Here we collect 7 crystals of space group R3m that contain nitrogen together with their lattice parameter a, density of states near the Fermi level, density and band gap. Every value was calculated with LAK, using VASP 6.6.1.

```
crystal	a (Å)	DOS within 0.2 eV of the Fermi level (states/eV per atom)	density (g/cm³)	band gap (eV)
ZrHf4C4N	3.296	0.1	11.397	0.000
TaMoCN	3.142	0.3	11.285	0.000
TaNbCN	3.176	0.3	10.864	0.000
VWCN	3.047	0.4	10.842	0.000
ZrNbCN	3.246	0.3	7.175	0.000
GaIn4As2N3	3.809	0.1	5.953	0.000
AlIn4As2N3	3.773	0.1	5.712	0.000
```

The lattice parameter a is largest for GaIn4As2N3, at 3.809 Å, and smallest for VWCN, at 3.047 Å. Crystals with a larger lattice parameter a mostly have a lower density of states near the Fermi level.